Calculated effective electron mass, minimum direct gap and effective hole mass for crystals of four elements

For 14 crystals of four elements, I give the effective electron mass, minimum direct gap and effective hole mass below. These are calculated values, obtained with WC as implemented in GPAW 26.7.0. Structures had been relaxed with r2SCAN prior to these runs. The mean atomic mass is not a calculated result. It follows directly from the formula. I cannot tell from these calculations whether all the crystals listed can be made. Some of them exist only on paper.

```
crystal,electron mass (mₑ),minimum direct gap (eV),mean atomic mass (u),hole mass (mₑ)
InCu2BTe4 (I-4),0.1,0.6,95.4,0.1
MgSnAsP (I2_12_12_1),0.1,0.8,62.2,0.2
AlGaAg2Se4 (I-4),0.1,0.7,78.5,0.2
GaB2Sb2As (Imm2),0.3,1.2,68.3,0.2
SrMg2AsP (P4mm),0.4,1.7,48.4,0.6
CuAgBi2O4 (P-6m2),0.4,1.3,81.7,1.6
Cu2GePbS4 (I-4),0.4,1.0,66.9,0.8
CuBSeS (P-4),0.5,1.5,46.3,0.5
Ba2CaB2O6 (R-3m),0.5,4.2,39.3,1.5
Pb2CBr2O3 (P4/mbm),0.5,2.6,79.3,0.9
MgSc4ZnO8 (F-43m),0.6,3.5,28.4,1.1
Y2CuAgO4 (P-6m2),0.8,2.3,51.7,4.6
LuScB2S6 (R-3),1.0,1.9,43.4,0.6
Sr2NbBiO6 (Amm2),2.8,3.4,57.3,1.6
```

The largest effective hole mass in the table belongs to Y2CuAgO4, at 4.6 mₑ, and the smallest to InCu2BTe4, at 0.1 mₑ. As a rule, the effective hole mass is larger where the minimum direct gap is larger, with some exceptions. I note an exception in Pb2CBr2O3 and CuAgBi2O4. The minimum direct gap is 2.6 eV for Pb2CBr2O3 and 1.3 eV for CuAgBi2O4, and the effective hole mass is 0.9 mₑ and 1.6 mₑ, so the effective hole mass of Pb2CBr2O3 is smaller. A second exception: CuBSeS has the larger minimum direct gap (1.5 eV against 1.0 eV for Cu2GePbS4), yet its effective hole mass is smaller (0.5 mₑ against 0.8 mₑ). The 6 crystals that contain oxygen have a mean effective hole mass of 1.9 mₑ. The others average 0.4 mₑ.